# Gap between filled and empty levels and maximum atomic spin moment of point defects in crystals that contain phosphorus

The table below lists the gap between filled and empty levels and maximum atomic spin moment of 9 point defects in crystals that contain phosphorus, calculated with mBJ in VASP. Before these calculations were made, the crystal structures had been relaxed with a different method, r2SCAN.

```
crystal    crystal structure                                            defect  gap between filled and empty levels (eV)  max. spin moment of an atom (μB)
PtP2                    Pa-3                       P vacancy, cell of 23 atoms                                     0.200                              0.34
Al4In2P5N                 Cm  P-on-Al antisite (site 3 of 4), cell of 24 atoms                                     0.000                              0.00
AlIn3P4                P-43m                  P interstitial, cell of 33 atoms                                     0.949                              0.28
BPO4                     I-4                        Ge-doped, cell of 30 atoms                                     1.719                              0.41
B6PN5                     R3         B vacancy (site 4 of 4), cell of 47 atoms                                     0.594                              0.48
Al3AsPN                 Imm2                 As interstitial, cell of 31 atoms                                     0.510                              0.31
AlP                 wurtzite                      Al vacancy, cell of 35 atoms                                     0.506                              0.34
Al3SbP2                   Cc         P vacancy (site 2 of 2), cell of 35 atoms                                     0.179                              0.06
Al2PN                     Cm                         O-doped, cell of 36 atoms                                     0.240                              0.12
```

The gap between filled and empty levels is largest for Ge-doped BPO4, where it reaches 1.719 eV, and smallest for the P-on-Al antisite in Al4In2P5N, where it comes to 0.000 eV. The table suggests that the maximum atomic spin moment generally follows the gap between filled and empty levels: crystals whose gap between filled and empty levels is larger mostly have a maximum atomic spin moment that is larger too. Looking closely, the P interstitial in AlIn3P4 and the P vacancy in PtP2 do not fit the pattern. The gap between filled and empty levels is 0.949 eV for the P interstitial in AlIn3P4 and 0.200 eV for the P vacancy in PtP2, while the maximum atomic spin moment is 0.28 μB for the P interstitial in AlIn3P4 and 0.34 μB for the P vacancy in PtP2, so the maximum atomic spin moment of the P interstitial in AlIn3P4 is smaller.